The table below gives the formation energy, mean nearest-neighbour distance and density of states near the Fermi level of 12 crystals that contain boron, all calculated with PBE+D3(BJ) in VASP.

```
crystal          formation energy (eV/atom)  mean nearest-neighbour distance (Å)  DOS within 0.2 eV of the Fermi level (states/eV per atom)
InB3P2N2 (Cm)                       -0.1312                                1.677                                                      0.153
InB3N4 (P-6m2)                       0.8221                                1.700                                                      0.085
ScBP2 (P-3m1)                       -0.5546                                2.160                                                      0.466
VSiBC (R3m)                         -0.0764                                1.850                                                      0.428
In2B3PN4 (R3m)                      -0.1902                                1.767                                                      0.201
BSbP2 (P-3m1)                        0.0311                                2.108                                                      0.279
Ga2B3AsN4 (R3m)                     -0.5612                                1.717                                                      0.135
GaB3As2N2 (Cm)                      -0.1755                                1.676                                                      0.143
AlBSb2 (P-3m1)                       0.3713                                2.287                                                      0.390
B2SbN (Cmm2)                         0.6393                                1.632                                                      0.236
Y2BBr2N (Cm)                        -1.4970                                2.191                                                      0.336
B2PN (P3m1)                         -0.0140                                1.714                                                      0.147
```

The density of states near the Fermi level ranges from 0.085 states/eV per atom for InB3N4 up to 0.466 states/eV per atom for ScBP2. On the whole, crystals with a larger mean nearest-neighbour distance also have a higher density of states near the Fermi level, though not without exceptions. Ga2B3AsN4 has a larger mean nearest-neighbour distance than B2SbN (1.717 Å against 1.632 Å), but its density of states near the Fermi level, 0.135 states/eV per atom, is lower than that of B2SbN, 0.236 states/eV per atom.